Crystals with the zinc-blende structure that contain phosphorus compared by mean nearest-neighbour distance and density

For 6 crystals with the zinc-blende structure that contain phosphorus, the following table gives the mean nearest-neighbour distance and density as calculated with MACE-MPA-0 in MACE 0.3.16. We did not calculate the mean atomic mass. It is simply worked out from the chemical formula.

```json
[
  {"crystal": "BP", "mean nearest-neighbour distance (Å)": 1.961, "mean atomic mass (u)": 20.89, "density (g/cm³)": 2.988},
  {"crystal": "AlP", "mean nearest-neighbour distance (Å)": 2.377, "mean atomic mass (u)": 28.98, "density (g/cm³)": 2.327},
  {"crystal": "GaP", "mean nearest-neighbour distance (Å)": 2.385, "mean atomic mass (u)": 50.35, "density (g/cm³)": 4.004},
  {"crystal": "InP", "mean nearest-neighbour distance (Å)": 2.589, "mean atomic mass (u)": 72.90, "density (g/cm³)": 4.530},
  {"crystal": "WP", "mean nearest-neighbour distance (Å)": 2.341, "mean atomic mass (u)": 107.41, "density (g/cm³)": 9.034},
  {"crystal": "BiP", "mean nearest-neighbour distance (Å)": 2.806, "mean atomic mass (u)": 119.98, "density (g/cm³)": 5.856}
]
```

The mean nearest-neighbour distance ranges from 1.961 Å for BP up to 2.806 Å for BiP. The mean atomic mass and the mean nearest-neighbour distance mostly go up together in this table: a higher mean atomic mass usually comes with a larger mean nearest-neighbour distance. Not all crystals follow this pattern. The mean atomic mass is higher for WP (107.41 u) than for GaP (50.35 u), whereas the mean nearest-neighbour distance of WP (2.341 Å) is smaller than that of GaP (2.385 Å). BP 1.961 Å, AlP 2.377 Å, GaP 2.385 Å, InP 2.589 Å: along this series, where one element moves down its group, the mean nearest-neighbour distance rises at every step.